Below are minimum direct gap and ionisation energy of 10 films that contain barium, calculated with r2SCAN using VASP. Relaxation was done separately, with PBEsol.

\begin{tabular}{lrrrr}
\hline
crystal & crystal structure & film & minimum direct gap (eV) & ionisation energy (eV) \\
\hline
BaAl2Te4(100) & I422 & 16.9 Å & 2.074 & 5.6 \\
Ba2AgSb(110) & Heusler & 11.6 Å & 0.542 & 2.8 \\
BaLiBi(11-20) & P-6m2 & 12.1 Å & 0.323 & 3.0 \\
BaSrO2(110) & P4/mmm & 10.7 Å & 2.353 & 3.1 \\
BaSnS2(010) & P2\_1/c & 6.0 Å & 2.332 & 4.0 \\
BaH2(001) & Pnma & 7.8 Å & 3.227 & 3.9 \\
BaIF(100) & P4/nmm & 9.2 Å & 4.456 & 5.4 \\
Ba2Sn(010) & Pnma & 11.1 Å & 0.376 & 2.4 \\
BaSrCl4(101) & P4/mmm & 8.2 Å & 5.932 & 7.4 \\
BaPbH2Cl2(100) & – & 9 Å, Pb at the surface & 2.652 & 5.1 \\
\hline
\end{tabular}

The highest ionisation energy belongs to BaSrCl4(101) (7.4 eV) and the lowest to Ba2Sn(010) (2.4 eV). The minimum direct gap and the ionisation energy tend to move together: larger minimum direct gap, higher ionisation energy. An exception: BaH2(001) has a larger minimum direct gap than BaAl2Te4(100) (3.227 eV, 2.074 eV), and still its ionisation energy is lower (3.9 eV, 5.6 eV).